## Summary of minimum direct gap and electron affinity in films with (10-10) faces that contain carbon

The table lists minimum direct gap and electron affinity for 9 films with (10-10) faces that contain carbon, calculated with PBE in GPAW.

```
crystal,crystal structure,film,minimum direct gap (eV),electron affinity (eV)
ZrSiC2(10-10),P6_3mc,8.8 Å,0.5,3.720
NbGaC2(10-10),P6_3mc,5.9 Å,0.3,3.342
Si5SnC6(10-10),P31m,4.8 Å,0.6,5.121
C(10-10),P6_3/mmc,"13.1 Å, H-capped",2.0,0.912
HfSiC2(10-10),P6_3mc,5.8 Å,1.1,3.786
SiC(10-10),P6_3mc,"10.7 Å, H-capped",2.6,2.424
TiSiC2(10-10),P6_3mc,5.6 Å,1.0,4.157
VGaC2(10-10),P6_3mc,14.3 Å,0.3,3.659
ZrHfC2(10-10),R-3m,3.8 Å,0.5,3.187
```

Here the minimum direct gap and the electron affinity are not clearly related. With 5.121 eV, Si5SnC6(10-10) tops the table in electron affinity. At the bottom is C(10-10), with 0.912 eV.